# Computed volume per atom, density and formation energy of crystals of space group C2/m

Scope: 10 crystals of space group C2/m. Quantities: volume per atom, density and formation energy. All were calculated with rev-vdW-DF2 in CP2K.

| crystal | volume per atom (Å³) | density (g/cm³) | formation energy (eV/atom) |
|---|---|---|---|
| ZrPtSe4 | 23.9 | 7.0 | -0.79 |
| HfPtSe4 | 23.7 | 8.0 | -0.81 |
| ZrTa3C2 | 14.4 | 12.7 | -0.65 |
| PtWS4 | 19.1 | 7.3 | -0.49 |
| W2Mo3 | 15.8 | 13.8 | 0.00 |
| Sn6Te2SeS3 | 28.6 | 5.5 | -0.46 |
| HfWN2 | 10.9 | 14.9 | -1.12 |
| BaSe3 | 30.0 | 5.2 | -1.04 |
| Hf2Ru5N7 | 10.3 | 11.1 | -0.28 |
| TiPtSe4 | 22.2 | 7.0 | -0.69 |

Sorting by volume per atom roughly reverses the order by density. A larger volume per atom mostly means a lower density. W2Mo3 and Hf2Ru5N7 do not fit. With 15.8 Å³ against 10.3 Å³, W2Mo3 has the larger volume per atom. Its density, 13.8 g/cm³, is nonetheless higher than that of Hf2Ru5N7, 11.1 g/cm³.

W2Mo3 is denser than Hf2Ru5N7 although its atoms take up more room. The reason is atomic mass: 131.1 u on average for W2Mo3, against 68.6 u for Hf2Ru5N7. Density is mean atomic mass over volume per atom. For crystals that contain selenium (5 of them), the average volume per atom is 25.7 Å³. For the others it is 14.1 Å³. BaSe3 has the largest volume per atom in the table, at 30.0 Å³. Hf2Ru5N7 has the smallest, at 10.3 Å³. Moving down the group in TiPtSe4 22.2 Å³, ZrPtSe4 23.9 Å³, HfPtSe4 23.7 Å³, the volume per atom shows no steady trend.